For 14 crystals that contain indium we calculated the mean nearest-neighbour distance, Debye temperature and estimated Vickers hardness with PET-MAD-S 1.6 in UPET, and the results are gathered in the table below. The mean atomic mass is included for reference and is fixed by the formula, not by any calculation.

```
crystal               mean nearest-neighbour distance (Å)  elastic Debye temperature (K)  estimated Vickers hardness (GPa)  mean atomic mass (u)
AlGaIn2N4 (Pm)                                     1.9650                            509                              11.9                 47.80
Al2GaIn3As3N3 (Cm)                                 2.1072                            354                               6.5                 61.24
AlInBP3 (Cm)                                       2.1552                            491                               8.5                 40.92
In4B4As3P5 (Pmm2)                                  2.2045                            400                               7.6                 55.13
AlGaInAsP2 (Pmm2)                                  2.4137                            355                               5.9                 58.07
Ga2In2SbAsP2 (P1)                                  2.4645                            284                               4.9                 78.46
Ga5In2As7 (Cm)                                     2.4775                            294                               5.4                 78.76
Ga2In2SbAs2P (Pm)                                  2.4899                            270                               4.7                 83.96
GaInBSb3 (Imm2)                                    2.5328                            255                               4.6                 93.44
In2AsP (P-4m2)                                     2.5921                            253                               4.1                 83.88
In4As3P (Pmm2)                                     2.6014                            239                               3.8                 89.38
Al3Ga2In5Sb6As4 (Pm)                               2.6179                            241                               3.9                 91.24
In8SbAs6P (Cm)                                     2.6261                            226                               3.6                 95.05
AlGaIn2Sb4 (I-42m)                                 2.7184                            219                               3.5                101.67
```

Looking at the estimated Vickers hardness, the values span from 3.5 GPa for AlGaIn2Sb4 to 11.9 GPa for AlGaIn2N4. As a rule of thumb for this table, a higher estimated Vickers hardness goes along with a higher Debye temperature, though not in every case. The tendency does not hold for Al2GaIn3As3N3 and AlGaInAsP2. Although the estimated Vickers hardness of Al2GaIn3As3N3 is higher (6.5 GPa against 5.9 GPa), its Debye temperature is lower than that of AlGaInAsP2 (354 K against 355 K).

Calculations of this kind do not tell us whether all of these crystals can actually be made, and some of them exist only on paper.